Here we collect calculated values of the change in volume per atom and distance to the site's neighbours for 9 point defects in crystals that contain nickel. Every value comes from MACE-MPA-0 calculations run in MACE.

<table>
<tr><th>crystal</th><th>crystal structure</th><th>defect</th><th>change in volume (%)</th><th>mean distance to neighbours (Å)</th></tr>
<tr><td>MnNiGe</td><td>P6_3/mmc</td><td>25% Al, −2% biaxial strain in the (0001) plane</td><td>-1.3</td><td>2.3111</td></tr>
<tr><td>LaNiIrAs2</td><td>P4/nmm</td><td>Co-doped, cell of 30 atoms</td><td>-0.1</td><td>2.4513</td></tr>
<tr><td>NiPd</td><td>R-3m</td><td>12.5% Co</td><td>0.2</td><td>2.6656</td></tr>
<tr><td>CoNiPt2</td><td>Cmmm</td><td>25% Fe</td><td>0.5</td><td>2.6805</td></tr>
<tr><td>Al3NiPtRh</td><td>P4mm</td><td>Ge-doped, cell of 24 atoms</td><td>0.6</td><td>2.8142</td></tr>
<tr><td>CoNiCu</td><td>P3m1</td><td>11.1% Mn</td><td>0.7</td><td>2.5392</td></tr>
<tr><td>NiSe</td><td>NiAs type</td><td>Al-doped, cell of 32 atoms</td><td>1.3</td><td>2.5925</td></tr>
<tr><td>VNiSi</td><td>half-Heusler</td><td>Nb-doped, cell of 24 atoms</td><td>1.5</td><td>2.4301</td></tr>
<tr><td>GaNi6Si</td><td>P4/mmm</td><td>Pt-doped, cell of 32 atoms</td><td>1.7</td><td>2.5970</td></tr>
</table>

The distance to the site's neighbours and the change in volume per atom show no obvious connection across these crystals.